This table holds calculated band gap, ionisation energy and electron affinity for 16 films that contain oxygen. The calculations used PBE as implemented in CP2K 2026.2. The crystal structures were relaxed beforehand with PBEsol.

```
crystal        crystal structure                    film  band gap (eV)  ionisation energy (eV)  electron affinity (eV)
SrHfO3(100)               I4/mcm                   5.7 Å           3.74                   5.348                    1.61
ScInO3(001)                 C2/m                   6.6 Å           2.72                   6.528                    3.81
SiGeO4(001)              P-42_1m                  16.7 Å           0.93                   6.285                    5.35
TiO2(110)                      –  10 Å, O at the surface           1.37                   7.388                    6.01
LaYO3(010)                  C2/m                   3.8 Å           2.82                   4.196                    1.37
Ga2O3(0001)                 R-3c                  11.2 Å           2.81                   6.964                    4.15
ZrTiO4(100)                I-4m2                   7.8 Å           2.98                   6.799                    3.82
SnO2(001)                   Pa-3                   5.1 Å           1.08                   7.516                    6.43
WO3(100)                  P4/ncc                  13.2 Å           1.08                   8.673                    7.59
GeO2(001)                   Pbcn                   9.6 Å           2.27                   7.660                    5.39
MgZnO2(10-10)               R-3m                   4.3 Å           0.85                   4.034                    3.18
In2O3(100)                  Pbcn                  16.0 Å           0.95                   5.930                    4.98
ScAlO3(11-20)                R3c                  10.1 Å           3.89                   6.758                    2.87
Y2TeO6(10-11)                R-3                  14.7 Å           2.80                   5.929                    3.12
GaBSO2(010)                 Ima2                  18.0 Å           1.17                   6.174                    5.00
LiAlO2(001)             P4_12_12                   9.4 Å           3.83                   6.400                    2.57
```

A larger electron affinity mostly goes with a higher ionisation energy in this table. Compare In2O3(100) and ScAlO3(11-20): electron affinity 4.98 eV against 2.87 eV, ionisation energy 5.930 eV against 6.758 eV. Despite the larger electron affinity, In2O3(100) has the lower ionisation energy. The same holds for SiGeO4(001) against ZrTiO4(100): electron affinity 5.35 eV against 3.82 eV, hence larger for SiGeO4(001), while the ionisation energy of SiGeO4(001) (6.285 eV) is lower than the 6.799 eV of ZrTiO4(100). WO3(100) has the highest ionisation energy in the table (8.673 eV), and MgZnO2(10-10) has the lowest ionisation energy (4.034 eV).